## Computed minimum optical phonon frequency, maximum zone-centre phonon frequency without LO shift and elastic constant C13 for a set of crystals that contain silicon

What follows is a table of minimum optical phonon frequency, maximum zone-centre phonon frequency without LO shift and elastic constant C13 for 10 crystals that contain silicon, computed with MACE 0.3.16 at the MACE-MPA-0 level.

\begin{tabular}{lrrrr}
\hline
crystal & structure & min. optical phonon at Γ (cm⁻¹) & max. phonon at Γ, no LO shift (cm⁻¹) & C13 (GPa) \\
\hline
NbVSiC & P4/mmm & -78.60 & 484.31 & 36 \\
SrNbRu2Si2 & P4mm & 79.79 & 325.25 & 68 \\
Ni4Si3Sn & R3 & 95.32 & 344.39 & 104 \\
Pt2SiGe & P4/mmm & -56.60 & 268.90 & 115 \\
ZrTaSiN & R3m & 94.62 & 343.16 & 115 \\
TiCr3Si4 & R3 & 148.92 & 418.08 & 126 \\
Nb2SiN3 & P-3m1 & 101.29 & 604.39 & 154 \\
WSiC2 & I-42d & 103.85 & 565.00 & 160 \\
Ti3Co3Si2Ge & P-6 & 96.61 & 409.51 & 166 \\
WMoSiC & P3m1 & 101.81 & 505.00 & 187 \\
\hline
\end{tabular}

The elastic constant C13 ranges from 36 GPa for NbVSiC up to 187 GPa for WMoSiC. In general, the minimum optical phonon frequency follows the elastic constant C13: where the elastic constant C13 is higher, the minimum optical phonon frequency is usually higher too. One departure from this trend is Ti3Co3Si2Ge: its elastic constant C13 of 166 GPa is higher than that of TiCr3Si4 (126 GPa), yet its minimum optical phonon frequency, 96.61 cm⁻¹, is lower than the 148.92 cm⁻¹ of TiCr3Si4. The mean elastic constant C13 is 86 GPa among the 3 crystals that contain niobium and 139 GPa among the rest.

Readers of the phonon tables should take any negative frequency to mean an imaginary frequency, and a structure that shows one is not stable in the form in which it was computed. Whether every crystal in this set can be made is not something these calculations reveal, and some of the structures exist only on paper.